**Calculated density of states near the Fermi level and work function of films with (010) faces that contain platinum**

Listed below are 13 films with (010) faces that contain platinum with their density of states near the Fermi level and work function, as obtained from r2SCAN calculations in VASP. The crystal structures used here had been relaxed beforehand with PBE.

| crystal | crystal structure | film | DOS within 0.2 eV of the Fermi level (states/eV per atom) | work function (eV) |
|---|---|---|---|---|
| Pt4SiGe(010) | C2/m | 4.0 Å | 0.479 | 5.34 |
| NiPtSi2(010) | Pmn2_1 | 16.2 Å | 0.389 | 4.99 |
| Ni2Pd2PtSi2Ge(010) | – | 12 Å, Pt at the surface | 0.468 | 4.94 |
| TiPtSi2(010) | Pmc2_1 | 9.4 Å | 0.487 | 4.85 |
| PtIrSi2(010) | P2_1/m | 3.6 Å | 0.469 | 4.84 |
| TiPtSiGe(010) | Pmc2_1 | 13.1 Å | 0.617 | 4.83 |
| Ni3Pd2PtSi3(010) | Amm2 | 21.3 Å | 0.271 | 4.76 |
| NiPtGe2(010) | Pmc2_1 | 12.1 Å | 0.534 | 4.76 |
| NiCu2Pt(010) | C2/m | 4.0 Å | 1.397 | 4.67 |
| Ti2Pt2Si3Ge(010) | – | 9 Å, Ge at the surface | 0.519 | 4.67 |
| VPt2(010) | Immm | 5.7 Å | 1.311 | 4.67 |
| Ti2AlPt2Si3(010) | – | 9 Å, Al at the surface | 0.543 | 4.61 |
| HfPtSi2(010) | Pmc2_1 | 6.8 Å | 0.640 | 3.50 |

At the upper end of the range of density of states near the Fermi level lies NiCu2Pt(010) with 1.397 states/eV per atom. At the lower end lies Ni3Pd2PtSi3(010) with 0.271 states/eV per atom. A tendency is seen for the work function to be smaller where the density of states near the Fermi level is higher.

One deviation is found for Pt4SiGe(010) and Ni3Pd2PtSi3(010). The density of states near the Fermi level is 0.479 states/eV per atom for Pt4SiGe(010) and 0.271 states/eV per atom for Ni3Pd2PtSi3(010), while the work function is 5.34 eV and 4.76 eV, so the work function of Pt4SiGe(010) is larger despite its higher density of states near the Fermi level. Of the crystals listed, 10 contain silicon. Their mean density of states near the Fermi level is 0.488 states/eV per atom, against 1.081 states/eV per atom for the remaining entries.